Here are 8 crystals that contain palladium. The columns show minimum optical phonon frequency, formation energy and mean nearest-neighbour distance. These are calculated values. The method is PET-OMat-S, and the program is UPET.

| crystal | min. optical phonon at Γ (cm⁻¹) | formation energy (eV/atom) | mean nearest-neighbour distance (Å) |
|---|---|---|---|
| Fe4Co3Pd (Im-3m) | -40.2 | 0.04 | 2.5142 |
| InAuPdSb (F-43m) | -30.9 | 0.01 | 3.0074 |
| Fe2Co7Pd (P3m1) | 29.8 | 0.07 | 2.4735 |
| BaPd2P2 (P4/mmm) | 78.6 | -0.80 | 2.6643 |
| Co2Pd4Si3 (Amm2) | 82.7 | -0.56 | 2.3615 |
| VPd2PtSi4 (Pm) | 88.7 | -0.49 | 2.4674 |
| FePd3 (Cu3Au type) | 129.1 | -0.11 | 2.7491 |
| CoPd (P4/mmm) | 157.5 | 0.07 | 2.6562 |

Sort the crystals by mean nearest-neighbour distance. The formation energy then shows no clear order. Split the table into two groups. The 3 crystals that contain iron have a mean formation energy of 0.00 eV/atom. The rest average -0.35 eV/atom. Look at the negative entries in this table. A negative frequency here stands for an imaginary one. An imaginary frequency means the structure is not stable in this form.